For 10 crystals of three elements, I calculated the Fermi velocity and net spin moment per atom with SCAN in VASP. The results are in the table below. I should add that the mean atomic mass comes from the formula, not from the calculations.

```
crystal,structure,mean Fermi velocity (×10⁵ m/s),mean atomic mass (u),net moment per atom (μB)
Co2NiCu,I4/mmm,3.35,60.03,1.070
VRh2Sn,I4/mmm,3.11,93.87,0.441
CdNi2Ru,Heusler,2.72,82.72,0.721
CdCo2Ge,Heusler,4.78,75.73,0.473
CaFeO2,P4/mmm,3.80,31.98,0.901
CoNiCu,I4mm,3.96,60.39,0.809
Co2AgSn,F-43m,2.88,86.11,0.893
NiCuRh,I4mm,3.78,75.05,0.527
EuSnN2,P3m1,0.93,74.67,1.660
FeCo2Ni,C2/m,4.08,58.10,1.831
```

At 1.831 μB, the net spin moment per atom of FeCo2Ni is the largest in the table. That of VRh2Sn, at 0.441 μB, is the smallest. There is a general tendency for the mean atomic mass to be lower where the net spin moment per atom is larger.

For Co2AgSn and NiCuRh the tendency is reversed. The net spin moment per atom is 0.893 μB for Co2AgSn and 0.527 μB for NiCuRh, while the mean atomic mass is 86.11 u and 75.05 u, so that the mean atomic mass of Co2AgSn is higher despite its larger net spin moment per atom. The tendency does not hold for EuSnN2 and CaFeO2 either. Of these two, EuSnN2 has the larger net spin moment per atom (1.660 μB versus 0.901 μB), and yet its mean atomic mass of 74.67 u is higher than that of CaFeO2, which is 31.98 u. CaFeO2 and Co2AgSn have nearly the same net spin moment per atom (0.901 μB and 0.893 μB) but clearly different values of mean atomic mass (31.98 u and 86.11 u).